### Calculated surface energy, maximum atomic spin moment and work function for films that contain europium

Listed below are 8 films that contain europium. Their surface energy, maximum atomic spin moment and work function were calculated in the unnamed plane-wave code with PBEsol.

| crystal | crystal structure | film | surface energy (J/m²) | max. spin moment of an atom (μB) | work function (eV) |
|---|---|---|---|---|---|
| EuIn2Bi2(10-10) | P-3m1 | 9.2 Å | 0.545 | 6.822 | 4.07 |
| EuAl2GaAs(11-20) | P3m1 | 4.2 Å | 0.844 | 6.761 | 3.75 |
| EuO(110) | rock salt | 7.0 Å | 1.158 | 6.536 | 2.39 |
| EuMnCoAs2(100) | I-4m2 | 7.9 Å | 1.472 | 6.720 | 4.00 |
| EuB6(110) | Pm-3m | 5.8 Å | 3.098 | 6.640 | 4.98 |
| EuZn2P2(11-20) | P-3m1 | 6.0 Å | 0.942 | 6.758 | 3.51 |
| EuFe2As2(101) | I4/mmm | 7.4 Å | 1.520 | 6.644 | 4.53 |
| EuCd2As2(0001) | P-3m1 | 14.2 Å | 0.538 | 6.769 | 3.37 |

Mostly, a crystal with a larger maximum atomic spin moment has a lower surface energy. EuFe2As2(101) and EuO(110) go against this. EuFe2As2(101) has the larger maximum atomic spin moment (6.644 μB against 6.536 μB) but a higher surface energy (1.520 J/m² against 1.158 J/m²). EuB6(110) and EuFe2As2(101) have nearly the same maximum atomic spin moment (6.640 μB, 6.644 μB) but clearly different surface energy (3.098 J/m², 1.520 J/m²).